Crystals that contain oxygen compared by elastic constant C44, formation energy and Young's modulus

Take 6 crystals that contain oxygen. Their elastic constant C44, formation energy and Young's modulus were worked out with r2SCAN in VASP, and that is what the table shows.

```
crystal	C44 (GPa)	formation energy (eV/atom)	Young's modulus (GPa)
CdCoO2 (P4/mmm)	49.5	-0.9854	163.5
ReO3 (ReO3 type)	71.9	-1.6595	338.1
Ba2InSbO6 (P4/mmm)	76.8	-2.3933	212.5
SrHfO3 (cubic perovskite)	90.0	-3.7192	273.8
Mg4SiSnO8 (F-43m)	105.0	-2.7690	226.7
Ba2HfTiO6 (Fm-3m)	113.4	-3.6015	278.7
```

If you run down the column, CdCoO2 has the highest formation energy at -0.9854 eV/atom, and SrHfO3 has the lowest at -3.7192 eV/atom. If you sort by formation energy, the elastic constants C44 tend to drop as you go, so a higher formation energy mostly goes with a lower elastic constant C44. An exception is Mg4SiSnO8: its formation energy is higher than that of SrHfO3 (-2.7690 eV/atom against -3.7192 eV/atom), yet its elastic constant C44 is higher (105.0 GPa against 90.0 GPa).